For 9 crystals that contain carbon, the following table gives the minimum direct gaps. These values come from calculations with PBEsol, carried out in GPAW 26.7.0 with local orbitals. It should be kept in mind that the geometries come from a prior relaxation with PBE. The column for mean atomic mass stands apart from the rest, because it is determined by the formula rather than obtained from the calculations.

| crystal | mean atomic mass (u) | minimum direct gap (eV) |
|---|---|---|
| BaTeCNCl (P2_1/m) | 65.28 | 2.694 |
| BaCSNCl (P2_1/m) | 46.17 | 4.165 |
| HfSi2C3 (P6_3mc) | 45.12 | 0.871 |
| BaCNClO (P2_1/m) | 42.96 | 5.237 |
| ZrSi2C3 (P6_3mc) | 30.57 | 0.577 |
| Si2GeC3 (P6_3mc) | 27.47 | 3.197 |
| TiSi2C3 (P6_3mc) | 23.34 | 1.091 |
| SiC (P6_3mc) | 20.05 | 3.321 |
| SiC (zinc blende) | 20.05 | 4.503 |

The two ends of the table in minimum direct gap are BaCNClO, with 5.237 eV, and ZrSi2C3, with 0.577 eV, the former having the largest minimum direct gap and the latter the smallest minimum direct gap. In this table, the minimum direct gap and the mean atomic mass show no clear relation to each other. Grouping the table in two, the 3 crystals that contain chlorine reach a mean minimum direct gap of 4.032 eV, and the other crystals one of 2.260 eV.